### A look at the change in volume per atom and distance to the site's neighbours of point defects in crystals that contain titanium

What follows is a table of change in volume per atom and distance to the site's neighbours for 10 point defects in crystals that contain titanium, all of it calculated with PBE in Quantum ESPRESSO.

\begin{tabular}{lrrrr}
\hline
crystal & crystal structure & defect & change in volume (\%) & mean distance to neighbours (Å) \\
\hline
Ti4AlN3 & P6\_3/mmc & 16.7\% As & 8.010 & 2.712 \\
TiSnPb2O6 & I4mm & 8.33\% F & 3.854 & 2.243 \\
Ti2GaCuO6 & R3 & Hg-doped, cell of 40 atoms & 3.450 & 2.336 \\
Ti2NiPtSi4 & Pm & 6.25\% Bi & 3.435 & 2.845 \\
Ti2CN & P-3m1 & 12.5\% Hf & 3.140 & 2.220 \\
TiRu2WO8 & Cmm2 & 12.5\% F & 2.759 & 2.193 \\
Ti2PN & R-3m & 25\% Se & 1.984 & 2.597 \\
TiN & rock salt & 3.7\% O & 0.176 & 2.218 \\
TiC & rock salt & W-doped, cell of 32 atoms & 0.006 & 2.157 \\
Ti3NbC4 & R-3m & N-doped, cell of 32 atoms & -0.355 & 2.176 \\
\hline
\end{tabular}

Ti2NiPtSi4 with 6.25% Bi has the largest distance to the site's neighbours here (2.845 Å), while W-doped TiC sits at the other end with 2.157 Å. I see a general tendency for the distance to the site's neighbours to be larger when the change in volume per atom is larger. It is a tendency, not a law. TiSnPb2O6 with 8.33% F and Ti2NiPtSi4 with 6.25% Bi break the pattern. With 3.854 %, TiSnPb2O6 with 8.33% F has the larger change in volume per atom (against 3.435 % for Ti2NiPtSi4 with 6.25% Bi), while its distance to the site's neighbours of 2.243 Å is smaller than the 2.845 Å of Ti2NiPtSi4 with 6.25% Bi. Likewise, Ti2CN with 12.5% Hf has a larger change in volume per atom than Ti2PN with 25% Se (3.140 % and 1.984 %), while the distance to the site's neighbours of Ti2CN with 12.5% Hf, 2.220 Å, is smaller than the 2.597 Å of Ti2PN with 25% Se. If I separate the 3 crystals that contain carbon from the others, their mean distance to the site's neighbours comes to 2.184 Å, compared with 2.449 Å. The change in volume per atom barely separates Hg-doped Ti2GaCuO6 (3.450 %) from Ti2NiPtSi4 with 6.25% Bi (3.435 %). The distance to the site's neighbours does, at 2.336 Å against 2.845 Å.